**Debye temperature, elastic constant C44 and Young's modulus across crystals with the half-Heusler structure**

Here we give calculated Debye temperature, elastic constant C44 and Young's modulus for 8 crystals with the half-Heusler structure. All values come from HSE06 runs in the unnamed plane-wave code.

```
crystal  elastic Debye temperature (K)  C44 (GPa)  Young's modulus (GPa)
InCuSn                           216.9      23.45                   66.1
PtRhSi                           360.3      53.93                  229.7
TiPtGe                           345.2      94.71                  190.7
TiNiGe                           506.4     107.03                  238.8
InAuSn                           158.7      18.09                   50.4
ZrNiGe                           453.4      92.04                  227.2
CoPtSi                           385.2      65.27                  232.3
InNiSn                           286.2      41.47                  115.5
```

The highest Young's modulus in the table belongs to TiNiGe (238.8 GPa), the lowest to InAuSn (50.4 GPa). Looking across the table, Debye temperature and Young's modulus mostly move together, a higher Debye temperature usually meaning a higher Young's modulus. Despite a Debye temperature of 453.4 K, higher than the 360.3 K of PtRhSi, ZrNiGe has a Young's modulus of 227.2 GPa, which is lower than the 229.7 GPa of PtRhSi.